### Point defects in crystals that contain potassium: defect formation energy and maximum shift of a host atom

For 14 point defects in crystals that contain potassium, we calculated the defect formation energy and maximum shift of a host atom with MACE-MPA-0, running MACE. Here is what came out.

| crystal | crystal structure | defect | defect formation energy (eV) | max. shift of a host atom (Å) |
|---|---|---|---|---|
| KSnAs | P6_3mc | O interstitial, cell of 25 atoms | -2.69 | 0.360 |
| KMnBi | P4/nmm | Bi-on-Mn antisite, cell of 24 atoms | -0.20 | 0.295 |
| KMgH3 | cubic perovskite | H vacancy, cell of 39 atoms | 1.00 | 0.091 |
| KLuS2 | R-3m | S interstitial, cell of 29 atoms | 1.48 | 1.037 |
| K2PtBr4 | P4/mmm | Pt vacancy, +2.4% biaxial strain in the (001) plane, cell of 27 atoms | 1.49 | 0.598 |
| RbKSn2O3 | R-3m | Rb vacancy, +1% biaxial strain in the (0001) plane, cell of 27 atoms | 1.68 | 0.107 |
| KPd2O3 | R-3m | K vacancy, cell of 23 atoms | 2.55 | 0.057 |
| KAgMo2C2 | P-6m2 | Ag-on-C antisite, cell of 24 atoms | 2.71 | 0.391 |
| K3BrCl2 | P-3m1 | Br vacancy, cell of 35 atoms | 2.87 | 0.383 |
| K2TaNbO6 | Fm-3m | K interstitial, cell of 31 atoms | 4.60 | 0.413 |
| KLiTi4O8 | F-43m | O vacancy (4-fold site), cell of 27 atoms | 5.37 | 0.674 |
| KTaO3 | cubic perovskite | O vacancy, cell of 39 atoms | 5.41 | 0.094 |
| KCaCO3F | P-6m2 | Ca vacancy, cell of 27 atoms | 9.30 | 0.375 |
| K3Ta2NbO9 | P4/mmm | Ta vacancy, cell of 29 atoms | 16.85 | 0.112 |

The defect formation energy is highest for the Ta vacancy in K3Ta2NbO9 and lowest for the O interstitial in KSnAs, with values of 16.85 eV and -2.69 eV. Knowing the defect formation energy of a crystal in this table tells us little about its maximum shift of a host atom. For the 3 crystals that contain tantalum, the defect formation energy comes to 8.95 eV on average, against 2.32 eV for the remaining ones. All defects here are neutral. Their energies refer to atoms exchanged with the pure elements.